### Crystals of space group P1, formation energy, shear modulus, bulk modulus and Debye temperature

I ran SevenNet-l3i5 calculations in SevenNet on 12 crystals of space group P1 to get their formation energy, shear modulus, bulk modulus and Debye temperature. The table gives the results.

```
crystal          formation energy (eV/atom)  shear modulus (GPa)  bulk modulus (GPa)  elastic Debye temperature (K)
La9Pd4Pt2                           -0.7846                    5                46.0                          87.67
La9Pd2Pt4                           -0.8920                    6                49.6                          90.31
ZnCu2GeTe3Se                        -0.2374                   19                51.7                         203.13
ZnCu2GeTeSe3                        -0.3201                   20                57.0                         221.09
Cd4SiGe3As4P4                       -0.1246                   22                58.9                         246.39
Ca4Zr4S7O5                          -2.2696                   26                61.2                         338.72
RbKIn2B2P4H2O18                     -2.1145                   28                52.7                         408.38
Mg4Si2GeSnO12                       -2.3838                   38                86.1                         467.82
HfSiGe2N4O2                         -1.1874                   42                78.7                         396.48
Si16GeC3                             0.1444                   44                99.9                         521.42
LuYSiGeO7                           -2.9347                   54               133.4                         446.33
Mg4Zr2SiGeN8                        -0.9898                   56               139.3                         534.67
```

As a rule, a higher Debye temperature goes with a higher shear modulus in this table. An exception I find is RbKIn2B2P4H2O18, whose Debye temperature (408.38 K) is higher than that of HfSiGe2N4O2 (396.48 K) while its shear modulus (28 GPa) is lower than that of HfSiGe2N4O2 (42 GPa).

In this set the Debye temperature is lowest for La9Pd4Pt2 (87.67 K) and highest for Mg4Zr2SiGeN8 (534.67 K). Mean Debye temperature: 435.52 K over the 6 crystals that contain silicon, 224.88 K over the rest.